Crystals of space group Fm-3m and their calculated volume per atom, density and minimum direct gap

The table summarizes the volume per atom, density and minimum direct gap computed for 13 crystals of space group Fm-3m, using the LAK method as implemented in VASP.

```
crystal     volume per atom (Å³)  density (g/cm³)  minimum direct gap (eV)
RbK2SbCl6                  36.71             2.25                    3.786
Cs2AgBiCl6                 32.29             4.09                    3.433
Cs2PtCl6                   29.93             4.15                    2.213
Cs2ScAgCl6                 29.29             3.58                    3.880
Cs2NaInCl6                 29.10             3.52                    3.960
Ba2LaNbO6                  17.03             5.88                    3.592
Ba2YNbO6                   15.70             5.84                    3.496
Ba2ScNbO6                  14.52             5.81                    3.210
Ba2MgTeO6                  13.73             6.32                    2.968
MgPb2TeO6                  13.04             8.44                    3.487
Sr2TiSnO6                  12.93             5.62                    3.583
Na2TaNbO6                  12.48             5.53                    2.515
La2ScAlO6                  12.29             6.02                    3.714
```

The largest volume per atom is found for RbK2SbCl6 (36.71 Å³), the smallest for La2ScAlO6 (12.29 Å³). A larger volume per atom is generally accompanied by a lower density, although the trend is not strict.

An exception is provided by Ba2LaNbO6 and Na2TaNbO6: Ba2LaNbO6 has the larger volume per atom (17.03 Å³ against 12.48 Å³), yet its density is higher (5.88 g/cm³ against 5.53 g/cm³). Ba2LaNbO6 is found to be denser than Na2TaNbO6, although its volume per atom is larger. This is explained by the heavier atoms of Ba2LaNbO6, with a mean atomic mass of 60.2 u against 41.6 u. The mean volume per atom is 31.46 Å³ for the 5 members that contain chlorine and 13.96 Å³ for the remainder of the set. Similar volumes per atom are obtained for MgPb2TeO6 and Sr2TiSnO6 (13.04 Å³ against 12.93 Å³), whereas their densities are clearly distinct (8.44 g/cm³ against 5.62 g/cm³). The volume per atom increases monotonically in the series Ba2ScNbO6 14.52 Å³, Ba2YNbO6 15.70 Å³, Ba2LaNbO6 17.03 Å³, which differs only in one element taken from successive periods of the same group.